Computed density of states near the Fermi level and Fermi velocity in crystals with the bcc structure

I ran WC calculations in FLEUR for 9 crystals with the bcc structure, and the table gives the resulting density of states near the Fermi level and Fermi velocity. The crystal structures had been relaxed with PBE before these calculations.

| crystal | DOS within 0.2 eV of the Fermi level (states/eV per atom) | mean Fermi velocity (×10⁵ m/s) |
|---|---|---|
| Na | 0.5 | 10.7 |
| K | 0.8 | 8.2 |
| Co | 1.5 | 3.2 |
| Mn | 2.1 | 2.7 |
| Nb | 1.5 | 5.5 |
| Ag | 0.3 | 13.6 |
| Ni | 1.7 | 2.6 |
| Ta | 1.4 | 5.9 |
| W | 0.5 | 8.0 |

Ag had the highest Fermi velocity in the table (13.6 ×10⁵ m/s), and Ni had the lowest Fermi velocity (2.6 ×10⁵ m/s). There was a general tendency for a higher Fermi velocity to go with a lower density of states near the Fermi level. K and W did not fit this. The Fermi velocity of K was higher (8.2 ×10⁵ m/s against 8.0 ×10⁵ m/s), but its density of states near the Fermi level was higher, 0.8 states/eV per atom against 0.5 states/eV per atom.